The table below lists the lattice parameter a, refractive index and birefringence of 6 crystals of space group P4mm, as calculated with r2SCAN in the unnamed code.

```
crystal       a (Å)  long-wavelength refractive index  birefringence, extraordinary less ordinary index
CaTiO3       3.8178                             2.226                                             -0.11
SrTiO3       3.9037                             2.367                                             -0.01
NaNbO3       3.9157                             2.188                                             -0.20
BaTiO3       3.9714                             2.336                                             -0.15
BaSrCu2S2F2  4.0122                             2.238                                             -0.34
PbZrO3       4.1342                             2.356                                             -0.06
```

Among all entries, the refractive index is highest for SrTiO3, with 2.367, and lowest for NaNbO3, with 2.188. Where the birefringence is higher, the refractive index is usually higher too. One departure from the trend concerns CaTiO3 and BaTiO3. With a birefringence of -0.11, CaTiO3 lies above BaTiO3 at -0.15, but its refractive index, 2.226, is lower than that of BaTiO3, 2.336.